# Results for crystals of space group I4/mmm: densities of states near the Fermi level

Using FLEUR MaX-R8.1 at the PBEsol level, the densities of states near the Fermi level were computed for 8 crystals of space group I4/mmm, and the table below reports them. A prior relaxation with r2SCAN provided the crystal structures on which these calculations are based. While the other values are calculated, the mean atomic mass is simply obtained from the chemical formula.

| crystal | mean atomic mass (u) | DOS within 0.2 eV of the Fermi level (states/eV per atom) |
|---|---|---|
| TaNb6 | 105 | 1.551 |
| SrPd2As2 | 90 | 0.392 |
| Zn2AlCu5 | 59 | 0.273 |
| In4Ag3 | 112 | 0.354 |
| CaIr2As2 | 115 | 0.402 |
| V7Ru | 57 | 1.119 |
| Cu2Ag | 78 | 0.303 |
| CeCu2Si2 | 65 | 1.401 |

Of the crystals in the table, TaNb6 has the highest density of states near the Fermi level, at 1.551 states/eV per atom, and Zn2AlCu5 the lowest density of states near the Fermi level, at 0.273 states/eV per atom. The values for density of states near the Fermi level and mean atomic mass appear unrelated in this table.